Calculations with PBE in VASP gave volume per atom and density for 15 crystals of space group Pnnm, as tabulated below. Mean atomic mass comes directly from the chemical formula, not from the calculations. Calculated volumes with PBE usually exceed measured ones slightly. Densities are correspondingly slightly too low.

```
crystal  volume per atom (Å³)  mean atomic mass (u)  density (g/cm³)
CaB3                     13.4                 18.13              2.3
Al2O3                    13.7                 20.39              2.5
Si2N                     15.7                 23.39              2.5
AlN2                      8.6                 18.33              3.5
PC2                       8.1                 18.33              3.8
MgSe2                    23.8                 60.75              4.2
SnP2                     22.4                 60.22              4.5
NiSi2                    13.7                 38.29              4.6
FeS2                     13.6                 39.99              4.9
RuP2                     14.7                 54.34              6.1
InSb2                    31.9                119.45              6.2
BiH2                     15.7                 70.33              7.4
Nb2O                     13.6                 67.27              8.2
Hg2Pd                    26.7                169.20             10.5
Pt2Se                    17.3                156.38             15.0
```

InSb2 has the largest volume per atom, 31.9 Å³, and PC2 the smallest, 8.1 Å³. Mean atomic mass and volume per atom tend to rise together: where mean atomic mass is higher, volume per atom is usually larger. Nb2O and Si2N run against this tendency. Nb2O has the higher mean atomic mass, 67.27 u against 23.39 u, yet its volume per atom is smaller: 13.6 Å³ against 15.7 Å³.